Table of elastic constant C44, minimum optical phonon frequency and Fermi velocity for crystals of three elements

The table below lists the elastic constant C44, minimum optical phonon frequency and Fermi velocity of 11 crystals of three elements, all calculated with PBEsol in the unnamed code.

| crystal | structure | C44 (GPa) | min. optical phonon at Γ (cm⁻¹) | mean Fermi velocity (×10⁵ m/s) |
|---|---|---|---|---|
| La2CuAg | P4/mmm | 25.4 | 68.32 | 3.80 |
| ZnSnSe2 | R-3m | 27.7 | 22.20 | 6.18 |
| InCuAu2 | P3m1 | 35.8 | 49.31 | 9.68 |
| TiNbN2 | R3m | 68.5 | 145.88 | 4.18 |
| HfMnN2 | P3m1 | 70.0 | 182.80 | 2.34 |
| InAuPd2 | P4/mmm | 84.9 | 100.58 | 6.38 |
| Ti2CuRh | P4mm | 94.5 | 155.20 | 2.56 |
| CrMoC2 | P4/mmm | 117.0 | 170.08 | 3.31 |
| NbAlCu2 | P4/mmm | 124.3 | 150.27 | 4.91 |
| V2GaC | R3m | 147.1 | 124.70 | 3.26 |
| MnGaCo2 | Heusler | 161.2 | 233.45 | 1.93 |

Broadly speaking, crystals whose minimum optical phonon frequency is higher mostly have a lower Fermi velocity. This does not hold for NbAlCu2 and La2CuAg. The minimum optical phonon frequency of NbAlCu2 is higher (150.27 cm⁻¹ against 68.32 cm⁻¹), but its Fermi velocity of 4.91 ×10⁵ m/s is higher than the 3.80 ×10⁵ m/s of La2CuAg. The minimum optical phonon frequency is highest for MnGaCo2 and lowest for ZnSnSe2, at 233.45 cm⁻¹ and 22.20 cm⁻¹ respectively.